Crystals of three elements: band gap on the k-point mesh and maximum atomic spin moment

In VASP 6.6.1, with r2SCAN, the band gap on the k-point mesh and maximum atomic spin moment were calculated for 11 crystals of three elements, and the table reports the results. The crystal structures had been relaxed with PBE+U before these calculations. Gaps under 0.1 eV are given as zero.

| crystal | gap on the k-point mesh (eV) | max. spin moment of an atom (μB) |
|---|---|---|
| Na2NiF4 (Pbam) | 3.1 | 1.8 |
| Na4Mn2O5 (Fddd) | 1.8 | 3.6 |
| Rb4NiO3 (P-1) | 0.9 | 1.4 |
| Fe7SbO12 (Cm) | 0.6 | 4.1 |
| CsFeF3 (P6_3/mmc) | 0.0 | 3.7 |
| NaCr3O6 (Cc) | 0.0 | 2.7 |
| NaCr8O13 (R-3) | 0.0 | 2.8 |
| InCoO2 (P4_12_12) | 0.0 | 2.6 |
| Co5AgF12 (Cmmm) | 0.0 | 2.9 |
| Ni3BiF12 (Im-3m) | 0.0 | 1.9 |
| Mn2Ni3O7 (Cmc2_1) | 0.0 | 3.2 |

Among these crystals, Fe7SbO12 has the largest maximum atomic spin moment, at 4.1 μB, while Rb4NiO3 has the smallest, at 1.4 μB. In this table, the maximum atomic spin moment and the band gap on the k-point mesh show no clear relation. Of the entries, 4 contain nickel, and their mean maximum atomic spin moment is 2.1 μB, compared with 3.2 μB for the remaining crystals.